Calculated lattice parameter c, shear modulus and Drude plasma energy for crystals of space group P-3m1 that contain carbon

The table below lists the lattice parameter c, shear modulus and Drude plasma energy of 14 crystals of space group P-3m1 that contain carbon. All values were calculated with PBEsol in VASP 6.6.1.

| crystal | c (Å) | shear modulus (GPa) | Drude plasma energy (eV) |
|---|---|---|---|
| Zr3C2N | 8.030 | 183 | 5.2 |
| Hf3C2N | 7.914 | 204 | 5.5 |
| HfW2C3 | 7.689 | 190 | 5.7 |
| TaVC2 | 5.297 | 181 | 4.3 |
| Ti3C2N | 7.395 | 209 | 5.1 |
| TiNb2C3 | 7.608 | 214 | 6.2 |
| TiNbC2 | 5.409 | 160 | 4.6 |
| HfTaC2 | 5.585 | 171 | 5.0 |
| VWC2 | 5.452 | 221 | 5.0 |
| HfNbC2 | 5.594 | 158 | 4.7 |
| HfNb2C3 | 7.780 | 212 | 5.4 |
| Zr3C2 | 8.009 | 64 | 3.4 |
| Zr2BC | 5.225 | 113 | 4.9 |
| Hf2TaC3 | 7.882 | 214 | 5.2 |

On the whole, the Drude plasma energy tends to be higher where the shear modulus is higher. VWC2 and HfW2C3 go against this tendency. VWC2 has the higher shear modulus of the two (221 GPa against 190 GPa), but its Drude plasma energy (5.0 eV) is lower than that of HfW2C3 (5.7 eV).

A further exception is TaVC2. Its shear modulus is higher than that of Zr2BC (181 GPa compared with 113 GPa), yet its Drude plasma energy (4.3 eV) is lower than that of Zr2BC (4.9 eV). The series Ti3C2N 5.1 eV, Zr3C2N 5.2 eV, Hf3C2N 5.5 eV changes only one element, which moves down a group of the periodic table. The Drude plasma energy increases at each step.